## Calculated electron affinity and surface energy for films that contain bismuth

Calculated electron affinity and surface energy are given for 10 films that contain bismuth. The calculations were done with r2SCAN in VASP.

```
crystal          crystal structure    film  electron affinity (eV)  surface energy (J/m²)
NbSi2BiO8(100)               I-4m2   3.4 Å                     5.3                   0.80
InBiS2(010)                 P2_1/m  11.1 Å                     4.6                   0.29
CdBiS2Br(010)                 C2/m   8.0 Å                     4.1                   0.34
AlInBiAs(11-20)                R3m  11.2 Å                     4.1                   0.50
NbVBi2O8(100)                I-4m2   7.4 Å                     4.1                   0.37
Ga4CdBi4S(010)                 R3m   8.9 Å                     3.8                   0.35
Li9Bi2Sb(001)                 Immm   7.0 Å                     3.3                   0.59
Ca2AuBi(110)               Heusler  10.6 Å                     3.0                   0.56
Na3Bi(0001)               P6_3/mmc   4.8 Å                     2.2                   0.29
KMgBi(100)                  P4/nmm   4.9 Å                     2.0                   0.39
```

The electron affinity ranges from 2.0 eV for KMgBi(100) to 5.3 eV for NbSi2BiO8(100). A clear link between surface energy and electron affinity is not seen here.